**Table of distance to the site's neighbours and change in volume per atom for cobalt-doped crystals that contain oxygen**

The table below lists distance to the site's neighbours and change in volume per atom for 17 cobalt-doped crystals that contain oxygen. These are calculated values, obtained with MACE-MPA-0 using MACE 0.3.16.

| crystal | crystal structure | defect | mean distance to neighbours (Å) | change in volume (%) |
|---|---|---|---|---|
| YCuO2 | R-3m | Co-doped, cell of 28 atoms | 1.819 | 0.07 |
| ScIn2Cu3O6 | P-3m1 | Co-doped, cell of 36 atoms | 1.852 | 0.16 |
| Si2N2O | Cmc2_1 | Co-doped, cell of 40 atoms | 1.882 | 1.08 |
| AlGa2InO6 | Cm | Co-doped, cell of 30 atoms | 1.891 | 0.48 |
| GeO2 | rutile | Co-doped, cell of 24 atoms | 1.911 | -0.73 |
| ZnAl2O4 | spinel | Co-doped, cell of 28 atoms | 1.951 | 0.36 |
| SrTiO3 | I4/mcm | Co-doped, cell of 40 atoms | 1.952 | -0.75 |
| LiAlO2 | P3m1 | Co-doped, cell of 36 atoms | 1.998 | 0.51 |
| MgNi4O8 | R-3m | Co-doped, cell of 26 atoms | 2.010 | 0.24 |
| Ti2GaCuO6 | R3 | Co-doped, cell of 40 atoms | 2.033 | 0.02 |
| Fe2S3O12 | R-3 | Co-doped, cell of 34 atoms | 2.033 | 0.05 |
| Y3AlO6 | R3 | Co-doped, cell of 40 atoms | 2.084 | 1.27 |
| TiTaO4 | I4_1md | Co-doped, cell of 36 atoms | 2.116 | 0.05 |
| BiFeO3 | R3c | Co-doped, cell of 30 atoms | 2.129 | -0.29 |
| MgO | rock salt | Co-doped, cell of 54 atoms | 2.171 | 0.18 |
| NaLiTaNbO6 | R3 | Co-doped, cell of 40 atoms | 2.199 | 0.19 |
| NaTiO2 | R-3m | Co-doped, cell of 28 atoms | 2.258 | 0.26 |

At the top end of the distance to the site's neighbours column sits Co-doped NaTiO2 with 2.258 Å. At the bottom end sits Co-doped YCuO2 with 1.819 Å. The distance to the site's neighbours does not say much about the change in volume per atom here. The two do not follow any clear pattern.